For 13 films that contain boron we list here the surface energy and mean nearest-neighbour distance, which were obtained from calculations with PET-OMat-S, carried out in UPET.

| crystal | crystal structure | film | surface energy (J/m²) | mean nearest-neighbour distance (Å) |
|---|---|---|---|---|
| BP(10-10) | wurtzite | 8.3 Å | 1.56 | 1.91 |
| LuNi2B2C(100) | I4/mmm | 3.4 Å | 2.06 | 1.79 |
| YB2C2(101) | P4/mbm | 8.8 Å | 1.82 | 1.70 |
| InBP2(11-20) | R3m | 7.3 Å | 0.14 | 2.10 |
| Mg3BN3(110) | P4/mmm | 4.4 Å | 0.69 | 1.76 |
| AlFe2B2(100) | Cmmm | 4.3 Å | 2.86 | 1.99 |
| B3P2N(100) | Imm2 | 6.0 Å | 1.19 | 1.65 |
| CrB(001) | Cmcm | 10.1 Å | 3.88 | 1.95 |
| BN(11-20) | wurtzite | 11.5 Å | 2.26 | 1.52 |
| Ca3BN3(110) | P4/mmm | 10.1 Å | 0.57 | 1.89 |
| Fe3NiB2(110) | Fmm2 | 3.6 Å | 2.43 | 1.97 |
| GaBN2(11-20) | R3m | 5.8 Å | 0.12 | 1.57 |
| RbBSe3(001) | P2_1/c | 5.9 Å | 0.15 | 2.30 |

As far as this set of crystals is concerned, the mean nearest-neighbour distance gives no clear indication of the surface energy. The largest mean nearest-neighbour distance in the table belongs to RbBSe3(001) and the smallest to BN(11-20), the two values being 2.30 Å and 1.52 Å.